For 17 crystals of two elements, the table gives the mean nearest-neighbour distance, density of states near the Fermi level and density as calculated with revTPSS in VASP. The mean atomic mass requires no calculation of the crystal. It follows from the formula alone.

```
crystal    structure  mean nearest-neighbour distance (Å)  DOS within 0.2 eV of the Fermi level (states/eV per atom)  density (g/cm³)  mean atomic mass (u)
TaN          WC type                                2.228                                                        0.0             15.0                    97
AlNi       CsCl type                                2.477                                                        0.4              6.1                    43
NbRe2         I4/mmm                                2.721                                                        0.8             16.5                   155
NiRh            R-3m                                2.566                                                        1.5             11.0                    81
YSi2          P6/mmm                                2.586                                                        0.6              4.3                    48
Ti2N        I4_1/amd                                2.054                                                        0.5              4.9                    37
Ta3As5          Pmmm                                2.713                                                        0.5             11.4                   115
MgPb         WC type                                3.261                                                        0.5              7.3                   116
GaNi       CsCl type                                2.481                                                        0.4              9.1                    64
Al5W3         P4/mmm                                2.687                                                        0.6              9.5                    86
AlCu3         I4/mmm                                2.549                                                        0.3              7.6                    54
NbAl2       fluorite                                2.683                                                        1.1              4.1                    49
YSb        rock salt                                3.082                                                        0.1              6.0                   105
Au2Bi    cubic Laves                                2.974                                                        0.2             15.9                   201
NbCo2    cubic Laves                                2.494                                                        1.6              9.4                    70
TiOs       CsCl type                                2.655                                                        0.2             13.7                   119
LuB6           Pm-3m                                1.781                                                        0.1              6.2                    34
```

Of the crystals in the table, NbCo2 has the highest density of states near the Fermi level, 1.6 states/eV per atom, and TaN the lowest density of states near the Fermi level, 0.0 states/eV per atom. No tendency connects the density of states near the Fermi level with the mean nearest-neighbour distance among these crystals.